The table lists the maximum atomic spin moment and gap between filled and empty levels of 7 point defects in crystals that contain nitrogen. All values were calculated with PBE+D3(BJ) in Quantum ESPRESSO 7.5. Structures were not relaxed in this step. They had been relaxed beforehand with PBE.

| crystal | crystal structure | defect | max. spin moment of an atom (μB) | gap between filled and empty levels (eV) |
|---|---|---|---|---|
| Si3N4 | P6_3/m | C-doped, cell of 42 atoms | 0.38 | 1.0 |
| Si2GeN4 | I-42d | N interstitial, cell of 29 atoms | 0.22 | 0.3 |
| Si5GeN8 | Pm | 12.5% O | 0.19 | 0.3 |
| Al3Ga2InN6 | Cm | Ga vacancy (site 2 of 2), cell of 35 atoms | 0.48 | 0.0 |
| Na3BN2 | P2_1/c | B interstitial, cell of 25 atoms | 0.10 | 0.4 |
| Si3Ge3N8 | R3 | C-doped, cell of 28 atoms | 0.42 | 1.1 |
| AlN | zinc blende | Cd-doped, cell of 54 atoms | 0.12 | 0.0 |

The maximum atomic spin moment ranges from 0.10 μB for the B interstitial in Na3BN2 to 0.48 μB for the Ga vacancy in Al3Ga2InN6. A crystal's maximum atomic spin moment gives no clear hint of its gap between filled and empty levels in this set.